## The minimum direct gaps of crystals of two elements

For this report I calculated the minimum direct gaps of 8 crystals of two elements with PBEsol+D3, using GPAW, and the results are collected in the table. Before these calculations, I had relaxed the crystal structures with r2SCAN+D3(BJ). The mean atomic mass follows from the formula of each crystal and was not obtained from the calculations.

| crystal | structure | minimum direct gap (eV) | mean atomic mass (u) |
|---|---|---|---|
| BiTe2 | C2/m | 0.26 | 155 |
| As2Se3 | C2/m | 0.58 | 77 |
| GaSe | P-6m2 | 0.89 | 74 |
| AsI3 | R-3 | 2.15 | 114 |
| PbI2 | P6_3mc | 2.17 | 154 |
| BrF3 | Cmc2_1 | 2.46 | 34 |
| BeS | P-3m1 | 5.24 | 21 |
| BeCl2 | Ibam | 6.74 | 27 |

As far as I can see, the mean atomic mass tends to be lower where the minimum direct gap is larger, with some exceptions. An example that breaks the pattern is PbI2 compared with As2Se3. Its minimum direct gap (2.17 eV) is larger than that of As2Se3 (0.58 eV), and still its mean atomic mass (154 u) is higher than the 77 u of As2Se3. The minimum direct gap ranges from 0.26 eV for BiTe2 to 6.74 eV for BeCl2.